The values below are minimum direct gaps of 7 crystals that contain arsenic, computed with optB88-vdW as implemented in VASP. Before these calculations, all structures had been relaxed with PBE+D3(BJ). The column for mean atomic mass is derived from the formula alone.

```
crystal       structure  mean atomic mass (u)  minimum direct gap (eV)
Bi3As3Te4Se2       P3m1                   127                      0.2
As2Te3             C2/m                   107                      0.4
CaAsTe3             R-3                   100                      0.8
As2Se3             C2/m                    77                      0.7
BiAsN2F2           C2/c                    58                      2.2
As2S3              C2/m                    49                      1.1
As4S3O3              C2                    44                      2.3
```

The minimum direct gap ranges from 0.2 eV for Bi3As3Te4Se2 to 2.3 eV for As4S3O3. Where the mean atomic mass is higher, the minimum direct gap is usually smaller. CaAsTe3 has a higher mean atomic mass than As2Se3 (100 u against 77 u), yet its minimum direct gap is larger: 0.8 eV against 0.7 eV.